## Crystals that contain germanium: effective electron mass and minimum direct gap

The table lists the effective electron mass and minimum direct gap of 8 crystals that contain germanium, calculated with vdW-DF2 in SIESTA. The crystal structures were relaxed beforehand with PBEsol.

| crystal | structure | electron mass (mₑ) | minimum direct gap (eV) |
|---|---|---|---|
| Si3Ge3N8 | R3 | 0.4 | 3.17 |
| HfSiGe2O8 | C2/m | 0.3 | 2.21 |
| SiGe | Imm2 | 0.3 | 0.68 |
| Si2GeO6 | C2 | 0.6 | 4.79 |
| Ge3Sn3N8 | R3 | 0.2 | 0.83 |
| Rb4GeS4 | P-43m | 0.4 | 2.07 |
| Hf3Ge3N8 | R3 | 0.3 | 1.35 |
| HfGeO4 | Pmn2_1 | 0.7 | 3.76 |

Crystals with a larger effective electron mass mostly have a larger minimum direct gap as well. The tendency does not hold for SiGe and Ge3Sn3N8. Although the effective electron mass of SiGe, 0.3 mₑ, is larger than that of Ge3Sn3N8, 0.2 mₑ, its minimum direct gap of 0.68 eV is smaller than the 0.83 eV of Ge3Sn3N8.

Of the crystals, 3 contain oxygen. Their mean effective electron mass is 0.5 mₑ, compared with 0.3 mₑ for the remainder. The largest effective electron mass in the table belongs to HfGeO4, at 0.7 mₑ, and the smallest to Ge3Sn3N8, at 0.2 mₑ.